### Crystals of space group Pm-3m: bulk modulus and longitudinal speed of sound

The following values of bulk modulus and longitudinal speed of sound were obtained by calculation for 9 crystals of space group Pm-3m. All calculations used PBEsol as implemented in VASP 6.6.1.

```
crystal   bulk modulus (GPa)  longitudinal speed of sound (km/s)
Rb4ClF3                22.88                                 3.4
Cd3PbSe4               65.37                                 3.7
K4H3F                  18.56                                 4.5
Ba3MgS4                49.56                                 4.6
La4As3N                77.58                                 4.7
Y3AlP4                 87.64                                 6.2
LaSc3P4                89.31                                 6.4
Hf3MoC4               277.69                                 6.7
Zr4P3N                161.52                                 6.8
```

Among these crystals the longitudinal speed of sound is highest for Zr4P3N (6.8 km/s) and lowest for Rb4ClF3 (3.4 km/s). As a tendency, the crystals whose longitudinal speed of sound is higher also show a higher bulk modulus. One departure from this concerns K4H3F and Rb4ClF3. Although the longitudinal speed of sound of K4H3F is higher, at 4.5 km/s against 3.4 km/s, its bulk modulus is lower, at 18.56 GPa against 22.88 GPa. With a longitudinal speed of sound of 6.7 km/s, Hf3MoC4 is close to Zr4P3N (6.8 km/s). The bulk modulus of the two is nonetheless quite different, 277.69 GPa for Hf3MoC4 and 161.52 GPa for Zr4P3N.